## Computed elastic constant C13, lattice parameter a and phonon-limited resistivity at 300 K for crystals of the NiAs type

The following table contains the elastic constant C13, lattice parameter a and phonon-limited resistivity at 300 K of 8 crystals of the NiAs type. These values were obtained by calculation with r2SCAN, run in the unnamed plane-wave code.

```
crystal  C13 (GPa)  a (Å)  resistivity from phonons at 300 K (μΩ cm)
NbN            164  2.970                                       18.1
NiSe            92  3.654                                       31.1
PtSb           102  4.184                                       18.4
ScTe            60  4.144                                       45.1
NiTe            72  3.992                                       19.2
AlRu           158  2.868                                        4.5
NiSb            81  3.929                                        8.4
NiS            104  3.415                                       42.2
```

The highest elastic constant C13 in the table was that of NbN (164 GPa), and the lowest was that of ScTe (60 GPa). On the whole, where the lattice parameter a was larger, the elastic constant C13 was lower. One exception was PtSb, whose lattice parameter a of 4.184 Å was larger than the 3.992 Å of NiTe, while its elastic constant C13, 102 GPa, was higher than that of NiTe, 72 GPa.